We calculated the effective electron masses of 13 crystals that contain indium. The method was r2SCAN+rVV10, and the program was VASP 6.6.1. The results are in the table. The geometries came from an earlier relaxation with PBE. Unlike the other columns, the mean atomic mass was not computed. It was derived from the formula.

```
crystal	structure	mean atomic mass (u)	electron mass (mₑ)
YIn4N5	Immm	62	0.09
Ga2InN3	Imm2	49	0.10
AlGaInP3	P3m1	51	0.13
YIn2N3	P-3m1	60	0.14
AlGa3InN5	R3m	42	0.15
AlInS3	P6_3/mmc	48	0.17
AlGaInN3	Cm	42	0.17
Al2GaInS6	R3	43	0.18
Sc2In3N5	R-3m	50	0.19
Al2InN3	Imm2	35	0.24
ScAlInN3	Cm	38	0.27
GaInCu2O4	P-3m1	47	0.46
Sc3AlInN5	C2/c	35	0.65
```

Effective electron mass and mean atomic mass tended to move in opposite directions. A larger effective electron mass usually came with a lower mean atomic mass. Compare Sc2In3N5 with AlGa3InN5. The effective electron mass of Sc2In3N5 was 0.19 mₑ, that of AlGa3InN5 was 0.15 mₑ. The mean atomic mass came to 50 u and 42 u. So the mean atomic mass of Sc2In3N5 was higher, against the tendency. GaInCu2O4 and AlGaInN3 also broke the trend. The effective electron mass of GaInCu2O4 was 0.46 mₑ, and that of AlGaInN3 was 0.17 mₑ. So GaInCu2O4 had the larger effective electron mass. Even so, its mean atomic mass of 47 u was higher than the 42 u of AlGaInN3. The largest effective electron mass belonged to Sc3AlInN5. It came to 0.65 mₑ. The smallest belonged to YIn4N5, at 0.09 mₑ.